**Formation energy, Poisson's ratio, bulk modulus and Young's modulus of crystals of space group Pmn2_1**

The table lists formation energy, Poisson's ratio, bulk modulus and Young's modulus for 15 crystals of space group Pmn2_1. All values were calculated with PBEsol in the unnamed code. These results say nothing about whether the crystals can all be made. Some are known only on paper.

```
crystal     formation energy (eV/atom)  Poisson's ratio  bulk modulus (GPa)  Young's modulus (GPa)
CsRbPb2Cl6                      -1.552            0.299               17.16                     21
Ca2Cl3F                         -2.785            0.253               30.85                     46
In2SeS                          -0.501            0.247               31.99                     49
Bi2IBrO2                        -1.077            0.285               33.73                     44
BaCaH4                          -0.544            0.277               36.73                     49
AgBiPCl                         -0.224            0.313               43.14                     48
GaAlSb2                         -0.110            0.263               52.82                     75
ZnAg2SnS4                       -0.396            0.367               64.62                     52
VSnO4                           -1.956            0.232               67.86                    109
FeSbI                           -0.081            0.207               84.93                    149
YSc3O6                          -3.473            0.314              148.93                    166
NiPtSiGe                        -0.543            0.315              169.96                    188
ZrHfN                           -1.365            0.287              192.18                    245
SiCN2                           -0.108            0.220              203.32                    342
ZrGeO4                          -2.534            0.290              216.50                    272
```

Young's modulus spans from 21 GPa for CsRbPb2Cl6 to 342 GPa for SiCN2. So SiCN2 has the highest Young's modulus and CsRbPb2Cl6 the lowest Young's modulus. As a rule, a higher bulk modulus goes with a higher Young's modulus. Some crystals may not follow it. AgBiPCl goes against this. Its bulk modulus is higher than that of In2SeS, 43.14 GPa against 31.99 GPa. Yet its Young's modulus is lower: 48 GPa against 49 GPa. Group the crystals by whether they contain chlorine. There are 3 that do, with a mean Young's modulus of 38 GPa. The others have a mean of 145 GPa.